**Films that contain tellurium: band gap, surface energy and ionisation energy**

The table below lists the band gap, surface energy and ionisation energy of 12 films that contain tellurium, all calculated with PBE in the unnamed plane-wave code.

```
crystal,crystal structure,film,band gap (eV),surface energy (J/m²),ionisation energy (eV)
ZnBe3Te2S2(11-20),R3m,3.8 Å,3.15,0.23,6.0
MgCdTe2(11-20),R3m,9.3 Å,1.86,0.25,5.6
Hg5Te2S3(11-20),R3m,6.6 Å,1.01,0.10,5.5
ZnCdTe2(11-20),P3m1,9.0 Å,1.73,0.15,5.4
ZnCd4Te5(100),Imm2,4.6 Å,2.00,0.16,5.4
CdTe(10-10),wurtzite,16.2 Å,1.07,0.18,5.3
Hg5Te3Se2(11-20),R3m,4.6 Å,1.19,0.06,5.2
GeSn2Te2Se(11-20),P3m1,6.5 Å,0.55,0.29,4.7
AuGe2SbTe5(11-20),P3m1,8.6 Å,0.37,0.18,4.7
Sn4PbTe4Se(100),I4mm,9.0 Å,0.57,0.16,4.6
SnPbTe2(010),C2/m,9.2 Å,0.65,0.20,4.5
Rb2NiTe2(010),Immm,8.2 Å,0.63,0.28,3.5
```

Knowing the ionisation energy of a crystal here tells us little about its surface energy. The highest surface energy in the table is that of GeSn2Te2Se(11-20), at 0.29 J/m². At the other end stands Hg5Te3Se2(11-20), with 0.06 J/m². Compare MgCdTe2(11-20) with Hg5Te2S3(11-20). Their ionisation energies are almost equal, 5.6 eV and 5.5 eV, while their surface energies differ clearly: 0.25 J/m² against 0.10 J/m².